## Table of electron affinity, ionisation energy and minimum direct gap for films with (001) faces

The table lists the electron affinity, ionisation energy and minimum direct gap of 6 films with (001) faces, calculated with PBE+D4 in CP2K. The crystal structures had previously been relaxed with PBEsol.

```
crystal      crystal structure    film  electron affinity (eV)  ionisation energy (eV)  minimum direct gap (eV)
Na2S(001)                 Pnma  16.6 Å                   2.023                    3.91                    1.882
Li2HIO(001)               Pnma  13.0 Å                   1.893                    5.80                    3.905
AlN(001)             rock salt  10.1 Å                   1.323                    4.89                    3.564
CsCNO(001)                Pnma  11.2 Å                   1.112                    5.62                    4.523
SrO(001)             rock salt  12.8 Å                   0.864                    3.54                    2.674
KF(001)              rock salt  10.6 Å                   0.670                    6.00                    5.331
```

The highest ionisation energy belongs to KF(001) (6.00 eV) and the lowest to SrO(001) (3.54 eV). Where the minimum direct gap is larger, the ionisation energy is mostly higher too. The tendency does not hold for CsCNO(001) and Li2HIO(001). Although CsCNO(001) has the larger minimum direct gap of the two (4.523 eV, 3.905 eV), its ionisation energy of 5.62 eV is lower than the 5.80 eV of Li2HIO(001).